## Films that contain niobium: band gap, ionisation energy and electron affinity

The table lists the band gap, ionisation energy and electron affinity of 12 films that contain niobium, which we calculate with HSE06@PBE in GPAW 26.7.0. Before these calculations, the crystal structures are relaxed with PBE.

| crystal | crystal structure | film | band gap (eV) | ionisation energy (eV) | electron affinity (eV) |
|---|---|---|---|---|---|
| MgTaNbO6(100) | P4_2nm | 9.5 Å | 4.830 | 9.2 | 4.334 |
| MgNb2O6(100) | P-42_1m | 9.5 Å | 5.034 | 8.9 | 3.908 |
| Li2TaNbO6(010) | Amm2 | 13.3 Å | 5.306 | 8.8 | 3.529 |
| Li2NbBiO6(11-20) | R-3 | 5.3 Å | 2.564 | 8.0 | 5.434 |
| NbInO4(001) | P2/c | 7.8 Å | 4.275 | 7.8 | 3.538 |
| TaNbO5(010) | P2_1/m | 7.7 Å | 4.392 | 7.7 | 3.350 |
| NbBiO4(010) | P2/c | 17.2 Å | 3.924 | 7.7 | 3.770 |
| Li2Nb2SO5(10-11) | – | 9 Å, S at the surface | 3.872 | 7.7 | 3.809 |
| NbNO(110) | I4_1md | 7.0 Å | 3.327 | 7.1 | 3.811 |
| LiNbS3(11-20) | R3c | 9.5 Å | 2.341 | 7.0 | 4.646 |
| LiNbO2(11-20) | P6_3/mmc | 7.3 Å | 0.887 | 3.2 | 2.288 |
| NbN(110) | I4_1md | 7.2 Å | 0.451 | 2.8 | 2.351 |

The largest band gap belongs to Li2TaNbO6(010), with 5.306 eV. At the other end, the band gap of NbN(110) is smallest, with 0.451 eV. The data show a broad trend in which the ionisation energy is higher where the band gap is larger. The tendency does not hold for TaNbO5(010) and Li2NbBiO6(11-20). With a band gap of 4.392 eV, TaNbO5(010) exceeds Li2NbBiO6(11-20) (2.564 eV) in this respect, but its ionisation energy of 7.7 eV is lower than that of Li2NbBiO6(11-20), which is 8.0 eV. Another exception involves Li2TaNbO6(010) and MgTaNbO6(100). The band gap of Li2TaNbO6(010) is larger, at 5.306 eV compared with 4.830 eV, but its ionisation energy of 8.8 eV is lower than the 9.2 eV of MgTaNbO6(100). Averaged over the 3 crystals that contain tantalum, the band gap is 4.843 eV, compared with 2.964 eV for the rest.